Results for crystals of space group Pm-3m: longitudinal speed of sound and minimum optical phonon frequency

The table lists the longitudinal speed of sound and minimum optical phonon frequency of 11 crystals of space group Pm-3m, calculated with PBE in VASP. The mean atomic mass is given for reference. It comes from the formula, not from the calculations.

| crystal | longitudinal speed of sound (km/s) | min. optical phonon at Γ (cm⁻¹) | mean atomic mass (u) |
|---|---|---|---|
| BaB6 | 8.6 | 179 | 28.88 |
| LaB6 | 8.6 | 181 | 29.11 |
| Ti3InN4 | 8.3 | 128 | 39.31 |
| Sc3HfN4 | 8.2 | 192 | 46.17 |
| Nb4CN3 | 7.9 | -184 | 53.21 |
| HfTa3C4 | 6.6 | 147 | 96.17 |
| Ru3GaC | 6.5 | -66 | 76.99 |
| MgNi3C | 6.3 | 139 | 42.48 |
| La3InN | 4.3 | 80 | 109.11 |
| Ca3PI3 | 3.9 | 27 | 75.99 |
| Cu4Br3Cl | 3.4 | -68 | 66.17 |

Crystals with a higher mean atomic mass mostly have a lower longitudinal speed of sound. HfTa3C4 departs from the tendency relative to Cu4Br3Cl: a higher mean atomic mass (96.17 u against 66.17 u) with a higher longitudinal speed of sound (6.6 km/s against 3.4 km/s). Ru3GaC and Ca3PI3 have nearly the same mean atomic mass (76.99 u and 75.99 u) but clearly different longitudinal speeds of sound (6.5 km/s and 3.9 km/s). Where the phonon table shows a negative frequency, read it as imaginary. Such a frequency shows that the structure is not stable in this form.